### Data set on crystals that contain arsenic: mean nearest-neighbour distance, density of states near the Fermi level, band gap and density

Calculated values of mean nearest-neighbour distance, density of states near the Fermi level, band gap and density are given for 10 crystals that contain arsenic. All calculations were carried out in the unnamed plane-wave code at the r2SCAN level.

| crystal | mean nearest-neighbour distance (Å) | DOS within 0.2 eV of the Fermi level (states/eV per atom) | band gap (eV) | density (g/cm³) |
|---|---|---|---|---|
| AlInAsN (Pmm2) | 2.1443 | 0.219 | 0.0 | 5.3 |
| ZrZn4Sb2As2 (P4/mmm) | 2.6657 | 0.279 | 0.0 | 6.1 |
| Mo2SbAs (P-6m2) | 2.6006 | 0.497 | 0.0 | 9.0 |
| Ta2Nb3As5 (C2/m) | 2.5959 | 0.544 | 0.0 | 9.0 |
| KCd4As3 (R-3m) | 2.7772 | 0.029 | 0.0 | 5.6 |
| ScAl2GaAs4 (P4/mmm) | 2.6360 | 0.296 | 0.0 | 5.1 |
| MgZr2As3Cl (P4/mmm) | 2.6592 | 0.238 | 0.0 | 5.0 |
| Ca3TiAs2C (P-6m2) | 2.6277 | 0.965 | 0.0 | 3.4 |
| Th2AsPTe2 (P-4m2) | 3.0823 | 0.252 | 0.0 | 8.4 |
| InBiSbAs (R3m) | 2.9706 | 0.569 | 0.0 | 7.8 |

The smallest mean nearest-neighbour distance was calculated for AlInAsN, 2.1443 Å, whereas Th2AsPTe2 reaches the largest mean nearest-neighbour distance in the set, 3.0823 Å. When the density of states near the Fermi level is compared with the mean nearest-neighbour distance across the table, no systematic trend emerges.